We calculated the distance to the site's neighbours and gap between filled and empty levels of 6 rhenium-doped crystals with PBEsol, using the unnamed plane-wave code. The results are summarized in the table.

```
crystal   crystal structure                      defect  mean distance to neighbours (Å)  gap between filled and empty levels (eV)
LaYNb2O8                 C2  Re-doped, cell of 24 atoms                             1.89                                       0.5
GaP             zinc blende  Re-doped, cell of 32 atoms                             2.28                                       0.6
InP                wurtzite  Re-doped, cell of 36 atoms                             2.29                                       0.2
AlAs            zinc blende  Re-doped, cell of 54 atoms                             2.40                                       0.1
CdTe            zinc blende  Re-doped, cell of 32 atoms                             2.57                                       0.0
RuSi                  P2_13  Re-doped, cell of 32 atoms                             2.69                                       0.0
```

On the whole, the distance to the site's neighbours and the gap between filled and empty levels move in opposite directions: a larger distance to the site's neighbours mostly goes with a smaller gap between filled and empty levels. The trend does not hold for Re-doped GaP and Re-doped LaYNb2O8. Although Re-doped GaP has a larger distance to the site's neighbours (2.28 Å versus 1.89 Å), its gap between filled and empty levels is larger, at 0.6 eV compared with 0.5 eV. Compare Re-doped GaP (distance to the site's neighbours 2.28 Å, gap between filled and empty levels 0.6 eV) with Re-doped InP (distance to the site's neighbours 2.29 Å, gap between filled and empty levels 0.2 eV): the first property is nearly equal, the second is not.